This table covers 11 crystals that contain niobium. For each, it gives the density of states near the Fermi level, volume per atom and formation energy. We calculated them with r2SCAN in the unnamed plane-wave code.

```json
[
  {"crystal": "NbWSi2 (Immm)", "DOS within 0.2 eV of the Fermi level (states/eV per atom)": 0.5, "volume per atom (Å³)": 14.984, "formation energy (eV/atom)": -0.028},
  {"crystal": "Ta2NbW5 (I4/mmm)", "DOS within 0.2 eV of the Fermi level (states/eV per atom)": 0.4, "volume per atom (Å³)": 16.541, "formation energy (eV/atom)": -0.092},
  {"crystal": "NbPt8 (I4/mmm)", "DOS within 0.2 eV of the Fermi level (states/eV per atom)": 0.8, "volume per atom (Å³)": 15.426, "formation energy (eV/atom)": -0.415},
  {"crystal": "NbAlCoRh (P4mm)", "DOS within 0.2 eV of the Fermi level (states/eV per atom)": 0.6, "volume per atom (Å³)": 13.523, "formation energy (eV/atom)": -0.540},
  {"crystal": "NbW2CN2 (Cm)", "DOS within 0.2 eV of the Fermi level (states/eV per atom)": 0.3, "volume per atom (Å³)": 10.460, "formation energy (eV/atom)": -0.626},
  {"crystal": "Nb2GeC (P6_3/mmc)", "DOS within 0.2 eV of the Fermi level (states/eV per atom)": 0.3, "volume per atom (Å³)": 14.364, "formation energy (eV/atom)": -0.627},
  {"crystal": "Nb4C3 (R-3m)", "DOS within 0.2 eV of the Fermi level (states/eV per atom)": 0.4, "volume per atom (Å³)": 12.512, "formation energy (eV/atom)": -0.675},
  {"crystal": "TiNb3N4 (Pmm2)", "DOS within 0.2 eV of the Fermi level (states/eV per atom)": 0.4, "volume per atom (Å³)": 10.373, "formation energy (eV/atom)": -1.438},
  {"crystal": "Zr2Nb3N5 (R-3m)", "DOS within 0.2 eV of the Fermi level (states/eV per atom)": 0.4, "volume per atom (Å³)": 11.226, "formation energy (eV/atom)": -1.449},
  {"crystal": "ZrTiNbN3 (Imm2)", "DOS within 0.2 eV of the Fermi level (states/eV per atom)": 0.4, "volume per atom (Å³)": 10.797, "formation energy (eV/atom)": -1.651},
  {"crystal": "Sr2ZrNbO6 (I4/m)", "DOS within 0.2 eV of the Fermi level (states/eV per atom)": 0.2, "volume per atom (Å³)": 13.512, "formation energy (eV/atom)": -3.314}
]
```

In this table, the volume per atom of Ta2NbW5 is the largest, at 16.541 Å³. That of TiNb3N4 is the smallest, at 10.373 Å³. The volume per atom tends to follow the formation energy. When the formation energy is higher, the volume per atom is mostly larger. NbW2CN2 and Sr2ZrNbO6 break the pattern. The formation energy is -0.626 eV/atom for NbW2CN2 and -3.314 eV/atom for Sr2ZrNbO6. The volume per atom is 10.460 Å³ for NbW2CN2 and 13.512 Å³ for Sr2ZrNbO6, so that of NbW2CN2 is smaller. The formation energy of NbW2CN2 (-0.626 eV/atom) is close to that of Nb2GeC (-0.627 eV/atom). The volume per atom is not. It is 10.460 Å³ for NbW2CN2 and 14.364 Å³ for Nb2GeC.